### Nitrogen vacancies and their defect formation energy and outward shift of the neighbours

For 6 nitrogen vacancies we calculated the defect formation energy and outward shift of the neighbours with PBE in the unnamed code, and the table collects those values.

| crystal | crystal structure | defect | defect formation energy (eV) | mean outward shift of neighbours (Å) |
|---|---|---|---|---|
| MnFe7N2 | P4/mmm | N vacancy, cell of 39 atoms | 1.4 | -0.1 |
| SiGe4SnN8 | P1 | N vacancy (site 2 of 8), cell of 27 atoms | 2.0 | -0.1 |
| TaMoN2 | P-3m1 | N vacancy (site 2 of 2), cell of 31 atoms | 2.3 | 0.0 |
| Y2Sc2InN5 | C2/m | N vacancy (next to 1 In, 3 Sc and 2 Y), cell of 29 atoms | 2.7 | 0.1 |
| AlN | P6_3/mmc | N vacancy, cell of 47 atoms | 2.8 | 0.0 |
| Y2Sc3N5 | I4/mmm | N vacancy (next to 1 Sc and 5 Y), cell of 49 atoms | 3.0 | 0.1 |

So defect formation energy and outward shift of the neighbours tend to rise together, and a higher defect formation energy generally means a larger outward shift of the neighbours. Against the trend, the N vacancy in AlN has a higher defect formation energy than the N vacancy in Y2Sc2InN5, 2.8 eV against 2.7 eV, and an outward shift of the neighbours that is smaller, 0.0 Å against 0.1 Å. The defect formation energy spans from 1.4 eV for the N vacancy in MnFe7N2 up to 3.0 eV for the N vacancy in Y2Sc3N5. The energies below are for neutral defects, with atoms exchanged with the pure elements.